## Overview of the calculated surface energy and density of states near the Fermi level of films that contain selenium

The surface energy and density of states near the Fermi level reported here for 8 films that contain selenium are calculated values. They were obtained with GPAW, using PBE.

| crystal | crystal structure | film | surface energy (J/m²) | DOS within 0.2 eV of the Fermi level (states/eV per atom) |
|---|---|---|---|---|
| Pd2TeSe(11-20) | P-6m2 | 6.1 Å | 0.44 | 0.5 |
| CuSe2(110) | Pa-3 | 8.7 Å | 0.30 | 0.5 |
| Cu3SbSe4(100) | I-42m | 5.7 Å | 0.57 | 0.5 |
| Ni3Se4(110) | C2/m | 10.4 Å | 0.36 | 0.6 |
| ZnNiSe2(11-20) | R-3m | 5.4 Å | 0.56 | 0.7 |
| ZnCuSe2(11-20) | R3m | 5.9 Å | 0.42 | 0.9 |
| MnFeSe2(11-20) | P-3m1 | 7.6 Å | 0.57 | 0.9 |
| AgSe(110) | zinc blende | 14.8 Å | 0.25 | 1.0 |

No clear relation between the surface energy and the density of states near the Fermi level is apparent in this table.